This table collects 13 crystals that contain aluminium together with their maximum atomic spin moments. The values come from calculations with RPBE, run in GPAW 26.7.0. Keep in mind that the structures were first relaxed with PBEsol, and only then were the values calculated with another method. The mean atomic mass is worked out from the formula, not from the calculations.

```
crystal             max. spin moment of an atom (μB)  mean atomic mass (u)
AlFePtRh (Pmmm)                                 2.96                 95.20
TiAlInP3 (P3m1)                                 0.61                 47.10
Al4Mo (Immm)                                    0.39                 40.78
TiAlGa2O6 (R3)                                  0.77                 31.03
AlFeF5 (Immm)                                   3.56                 25.40
Al5CoNi2Ru (Pmm2)                               1.08                 45.81
TiAl2BiO6 (R3)                                  0.75                 40.68
TiAl3O6 (R3)                                    0.79                 22.48
TiAl2GaO6 (R3)                                  0.78                 26.75
AlCoCu2 (P4mm)                                  0.20                 53.25
La2AlRuO6 (Fm-3m)                               0.45                 50.19
AlCo3 (Cu3Au type)                              1.29                 50.95
AlFe2BiO6 (R3)                                  3.65                 44.36
```

The largest maximum atomic spin moment belongs to AlFe2BiO6 (3.65 μB), and the smallest to AlCoCu2 (0.20 μB). If you compare the maximum atomic spin moment with the mean atomic mass, no clear pattern shows up in this table. The 3 crystals that contain iron have a mean maximum atomic spin moment of 3.39 μB. For the others, the mean is 0.71 μB.